**Calculation record: density of states near the Fermi level and maximum atomic spin moment of films with (110) faces**

The following table holds the density of states near the Fermi level and maximum atomic spin moment of 9 films with (110) faces. The values come from calculations in SIESTA with WC. The geometries had been relaxed with PBEsol before the present calculations.

| crystal | crystal structure | film | DOS within 0.2 eV of the Fermi level (states/eV per atom) | max. spin moment of an atom (μB) |
|---|---|---|---|---|
| Ni3Pd(110) | Pmmm | 4.1 Å | 1.9 | 0.8 |
| NiCu(110) | C2/m | 7.1 Å | 1.2 | 0.6 |
| CoNi2Cu(110) | Pmm2 | 8.0 Å | 1.2 | 1.8 |
| AlFeCo2(110) | Heusler | 4.0 Å | 1.0 | 2.7 |
| Fe2CoNi(110) | P4/mmm | 6.1 Å | 0.9 | 3.0 |
| FePt(110) | P4/mmm | 11.4 Å | 0.9 | 3.2 |
| Fe2PdPt(110) | Pmmm | 4.3 Å | 0.8 | 3.1 |
| CrN(110) | rock salt | 4.3 Å | 0.7 | 2.5 |
| MnNi(110) | CsCl type | 4.1 Å | 0.6 | 3.7 |

- Of all entries, MnNi(110) has the largest maximum atomic spin moment (3.7 μB) and NiCu(110) the smallest maximum atomic spin moment (0.6 μB).
- In most cases, a higher density of states near the Fermi level goes with a smaller maximum atomic spin moment.
- Compared with CrN(110), FePt(110) has a higher density of states near the Fermi level (0.9 states/eV per atom against 0.7 states/eV per atom) but a maximum atomic spin moment that is larger (3.2 μB against 2.5 μB). This pair runs against the tendency.
- The mean maximum atomic spin moment is 3.0 μB among the 4 crystals that contain iron and 1.9 μB among the others.